Values of effective electron mass and band gap in single layers

The following table gives calculated effective electron mass and band gap for 8 single layers. The calculations used TPSS as implemented in VASP.

| crystal | electron mass (mₑ) | band gap (eV) |
|---|---|---|
| BiSb3Te4SeS | 0.10 | 0.72 |
| BiSb3Te4Se2 | 0.10 | 0.73 |
| BiSbSe3 | 0.12 | 0.73 |
| BiSb3Te4S2 | 0.10 | 0.81 |
| BiSbTe3 | 0.10 | 0.82 |
| PH6CF | 0.92 | 4.20 |
| GePH6F | 0.62 | 4.31 |
| SiPH6F | 1.21 | 4.94 |

Where the effective electron mass is larger, the band gap is usually larger too. Take BiSbSe3 and BiSbTe3. The effective electron mass of BiSbSe3 is larger, 0.12 mₑ against 0.10 mₑ, but its band gap, 0.73 eV, is smaller than that of BiSbTe3, 0.82 eV.